Volume per atom and shortest interatomic distance for a set of crystals with the diamond structure

Calculations with PBE in the unnamed plane-wave code give the volume per atom and shortest interatomic distance for each of the 14 crystals with the diamond structure in the table.

```
crystal,volume per atom (Å³),shortest distance (Å)
Na,52.06,3.28
Mg,40.55,2.98
La,37.39,2.89
Ag,30.10,2.69
Ta,28.46,2.64
Li,25.61,2.56
Nb,25.86,2.56
W,24.77,2.52
Pt,24.15,2.50
Mo,22.99,2.46
Si,20.46,2.37
Cr,16.54,2.21
Be,14.68,2.12
B,8.31,1.75
```

On the whole, the volume per atom and the shortest interatomic distance rise together: where the volume per atom is larger, the shortest interatomic distance is mostly larger too. No crystal in the table has a volume per atom above that of Na, which is 52.06 Å³, and none has one below that of B, which is 8.31 Å³.